### Calculated lattice parameter a and density of crystals of space group P-43m that contain arsenic

In this table you will find 8 crystals of space group P-43m that contain arsenic. I computed their lattice parameter a and density with GFN1-xTB, running tblite. The column with the mean atomic mass needs no calculation, since the formula already fixes it.

| crystal | a (Å) | density (g/cm³) | mean atomic mass (u) |
|---|---|---|---|
| InB3As4 | 5.08 | 5.65 | 55.87 |
| Ga4AsN3 | 4.95 | 5.40 | 49.48 |
| Ga3InAs4 | 5.79 | 5.33 | 77.96 |
| GaB3As4 | 5.01 | 5.32 | 50.23 |
| Ga4As3N | 5.51 | 5.15 | 64.71 |
| AlB3As4 | 4.95 | 4.92 | 44.89 |
| Al3BAs4 | 5.37 | 4.20 | 48.93 |
| Ga4AsP3 | 5.67 | 4.06 | 55.84 |

Down the group, the lattice parameter a goes up without a break: AlB3As4 4.95 Å, GaB3As4 5.01 Å, InB3As4 5.08 Å. As a rough rule, the higher the mean atomic mass, the larger the lattice parameter a, with some exceptions. I would point to GaB3As4 and Al3BAs4 as a case that goes against this. Although GaB3As4 has the higher mean atomic mass (50.23 u, compared with 48.93 u), its lattice parameter a (5.01 Å) is smaller than that of Al3BAs4 (5.37 Å). Splitting the table into the 4 crystals that contain boron and the rest, I find mean values of lattice parameter a of 5.10 Å and 5.48 Å.